## Computed Debye temperature, longitudinal speed of sound and Poisson's ratio for crystals that contain antimony

Here I report calculated Debye temperature, longitudinal speed of sound and Poisson's ratio for 13 crystals that contain antimony. All values come from PBEsol calculations carried out in the unnamed code.

| crystal | structure | elastic Debye temperature (K) | longitudinal speed of sound (km/s) | Poisson's ratio |
|---|---|---|---|---|
| MgSn2Sb2 | R-3m | 219.4 | 3.6 | 0.2790 |
| In4SbAs2P | R3m | 229.3 | 4.0 | 0.3014 |
| SrEuMg4Sb4 | P2/m | 259.8 | 4.1 | 0.2283 |
| Na2Mg2SbP | Cm | 258.6 | 4.1 | 0.2448 |
| Sr2Ca2BiSbO | I4mm | 271.5 | 4.2 | 0.2210 |
| RhSb3 | Im-3 | 304.5 | 4.7 | 0.2630 |
| BaSrAgSbO6 | I-4 | 330.2 | 5.0 | 0.3564 |
| Al2InSbP2 | P3m1 | 332.9 | 5.3 | 0.2828 |
| TaSiSb | P4/nmm | 400.9 | 5.3 | 0.2204 |
| ZrTiCo2Sb2 | P-4m2 | 412.0 | 5.7 | 0.2702 |
| Ba2InSbO6 | P4/mmm | 456.1 | 5.8 | 0.2534 |
| AlB2SbAsP | Cm | 508.0 | 6.6 | 0.2174 |
| Li2NbSbO6 | R-3 | 664.0 | 7.4 | 0.2247 |

At the upper end of the longitudinal speed of sound values lies Li2NbSbO6 with 7.4 km/s. At the lower end lies MgSn2Sb2 with 3.6 km/s. A higher Debye temperature mostly goes along with a higher longitudinal speed of sound in this set.